The formation energy and band gap of 10 crystals of space group P-42m that contain sulfur were calculated with PBEsol in VASP and are gathered in the table that follows.

| crystal | formation energy (eV/atom) | band gap (eV) |
|---|---|---|
| Li8SO3 | −1.4649 | 2.49 |
| Zn4TeSe2S | −0.6038 | 1.00 |
| Zn4Te2SeS | −0.5268 | 0.91 |
| ZrHf3S8 | −1.3849 | 0.76 |
| Cu8SO3 | −0.3168 | 0.68 |
| Cd4Te2SeS | −0.4577 | 0.42 |
| Ga2FeS4 | −0.5581 | 0.00 |
| FeCu3Se2S2 | −0.2484 | 0.00 |
| Cu2AuAsS4 | −0.1034 | 0.00 |
| Hg4Te2SeS | −0.1448 | 0.00 |

Sorting the table by formation energy shows the band gap changing in the opposite direction in most cases, if not in all. Among the crystals that break the pattern are Cu8SO3 and Ga2FeS4, where a higher formation energy for Cu8SO3 (−0.3168 eV/atom against −0.5581 eV/atom) goes with a larger band gap (0.68 eV against 0.00 eV). In the sequence Zn4Te2SeS 0.91 eV, Cd4Te2SeS 0.42 eV, Hg4Te2SeS 0.00 eV, only one element changes, descending its group, and the band gap goes down each time.